Table of formation energy and density of states near the Fermi level for crystals that contain germanium

Using the unnamed code with r2SCAN, we computed the formation energy and density of states near the Fermi level of 6 crystals that contain germanium. The results are listed in the table.

```
crystal     structure  formation energy (eV/atom)  DOS within 0.2 eV of the Fermi level (states/eV per atom)
Ac2ZnGe       Heusler                      -0.463                                                        0.8
Ti2MoGe2       P4/mbm                      -0.600                                                        0.4
HfZn2Ge        P4/mmm                      -0.308                                                        0.3
Ni3PdSi3Ge         Pm                      -0.410                                                        0.3
NbGe2          I4/mmm                      -0.246                                                        0.3
BaMgGe         P4/nmm                      -0.643                                                        0.1
```

Within this set of crystals, density of states near the Fermi level and formation energy showed no clear connection. At the top end, the formation energy of NbGe2 was -0.246 eV/atom. At the bottom end was BaMgGe, with a formation energy of -0.643 eV/atom.